**Net spin moment per atom, degree of spin polarisation near the Fermi level and density of states near the Fermi level for crystals of space group P4mm**

For 11 crystals of space group P4mm, the net spin moment per atom, degree of spin polarisation near the Fermi level and density of states near the Fermi level below were calculated with PBE using FLEUR. All calculations use structures relaxed earlier with PBEsol. The formula, not the calculation, gives the mean atomic mass.

| crystal | net moment per atom (μB) | degree of spin polarisation (%) | DOS within 0.2 eV of the Fermi level (states/eV per atom) | mean atomic mass (u) |
|---|---|---|---|---|
| Mn3GaCo3Ge | 1.2 | 7.00 | 0.8 | 60.50 |
| Mn3Se2 | 1.2 | 27.29 | 0.7 | 64.55 |
| CrInFeCu | 1.3 | 30.11 | 0.9 | 71.55 |
| Mn2Cu2BiAs | 1.3 | 35.79 | 0.6 | 86.81 |
| MnFeNiPd | 1.9 | 48.58 | 0.7 | 68.97 |
| AlCoNiCu | 0.4 | 51.61 | 0.8 | 52.04 |
| Fe2Ni3Pt3 | 1.1 | 55.29 | 0.9 | 109.13 |
| FeCo2Ni2Pt3 | 1.1 | 56.27 | 1.2 | 109.54 |
| AlFeCoNi | 1.1 | 57.12 | 0.8 | 50.11 |
| Co3Ni3Pt2 | 1.0 | 59.34 | 1.1 | 92.88 |
| Co3Ni3Cu2 | 0.8 | 69.07 | 1.1 | 60.00 |

The net spin moment per atom ranges from 0.4 μB for AlCoNiCu to 1.9 μB for MnFeNiPd. As a rule, the degree of spin polarisation near the Fermi level is lower where the net spin moment per atom is larger. The tendency fails for MnFeNiPd compared with Mn3GaCo3Ge: net spin moment per atom 1.9 μB against 1.2 μB, yet degree of spin polarisation near the Fermi level 48.58 % against 7.00 %, so its degree of spin polarisation near the Fermi level is higher despite its larger net spin moment per atom.